### Results for films that contain nitrogen: density of states near the Fermi level, surface energy and work function

The table lists 11 films that contain nitrogen together with their density of states near the Fermi level, surface energy and work function. All values were calculated with PBEsol in SIESTA.

| crystal | crystal structure | film | DOS within 0.2 eV of the Fermi level (states/eV per atom) | surface energy (J/m²) | work function (eV) |
|---|---|---|---|---|---|
| Zr2HfTiN2(010) | Amm2 | 3.8 Å | 0.9 | 2.528 | 3.0 |
| Ta3Mo3N4(110) | P4mm | 4.3 Å | 0.9 | 2.353 | 3.1 |
| Ta3CN2(010) | Cm | 4.4 Å | 0.8 | 3.503 | 3.9 |
| ZrMoN2(11-20) | P-6m2 | 4.4 Å | 0.8 | 2.625 | 3.2 |
| VWN2(100) | Imm2 | 7.0 Å | 0.5 | 3.145 | 4.3 |
| Zr2Ti2NbN5(100) | C2/m | 8.9 Å | 0.5 | 2.963 | 3.2 |
| Nb4N3(100) | I4/mmm | 10.9 Å | 0.4 | 1.943 | 3.0 |
| Ti4CN3(010) | C2/m | 4.5 Å | 0.4 | 3.533 | 3.3 |
| TaVN2(11-20) | P-6m2 | 7.1 Å | 0.4 | 3.485 | 3.8 |
| ZrTaCN(110) | P4/mmm | 9.0 Å | 0.4 | 1.829 | 2.7 |
| TiN(110) | rock salt | 8.9 Å | 0.4 | 3.094 | 2.9 |

- Ti4CN3(010) has the highest surface energy in the table, 3.533 J/m². At the other end, ZrTaCN(110) has the lowest surface energy, 1.829 J/m².
- Sorting the rows by work function reveals a pattern. Crystals whose work function is larger tend to have a surface energy that is higher, though not in every case.
- The tendency does not hold everywhere. Take Ta3Mo3N4(110) and TiN(110). The work function of Ta3Mo3N4(110) is 3.1 eV and that of TiN(110) is 2.9 eV, so Ta3Mo3N4(110) has the larger work function. Even so, the surface energy of Ta3Mo3N4(110) is lower than that of TiN(110), 2.353 J/m² compared with 3.094 J/m².